# Density and density of states near the Fermi level for a set of crystals of four elements

The following table collects calculated values of the density and density of states near the Fermi level for 11 crystals of four elements. Each value was obtained with PBEsol, as implemented in SIESTA 5.4.2.

| crystal | density (g/cm³) | DOS within 0.2 eV of the Fermi level (states/eV per atom) |
|---|---|---|
| TiVSi3Ge (C2) | 5.2 | 0.34 |
| AlGa3Sb2N2 (Cmm2) | 5.6 | 0.29 |
| Ga4InSb3P2 (R3m) | 5.1 | 0.03 |
| ZrTaPb2O6 (P4/mmm) | 9.5 | 0.37 |
| NaSnHBr2 (P4/mmm) | 3.7 | 0.17 |
| ScNbCo2Sn2 (R3m) | 7.6 | 1.15 |
| Zr2VCN2 (Immm) | 6.8 | 0.48 |
| HfTiW2Si4 (Pm) | 9.9 | 0.64 |
| ZrPdSiGe (Pm) | 7.4 | 0.51 |
| InSbTe2Se (C2) | 6.1 | 0.20 |
| HgSnTeSe (Pmm2) | 7.9 | 0.21 |

The density of states near the Fermi level and the density tend to increase together. The tendency does not hold for Zr2VCN2 and HgSnTeSe. Of the two, Zr2VCN2 has the higher density of states near the Fermi level, at 0.48 states/eV per atom compared with 0.21 states/eV per atom. Its density, however, is lower: 6.8 g/cm³ compared with 7.9 g/cm³. Averaged over the 3 crystals that contain antimony, the density is 5.6 g/cm³. The remaining crystals average 7.2 g/cm³. The density ranges from 3.7 g/cm³ for NaSnHBr2 to 9.9 g/cm³ for HfTiW2Si4.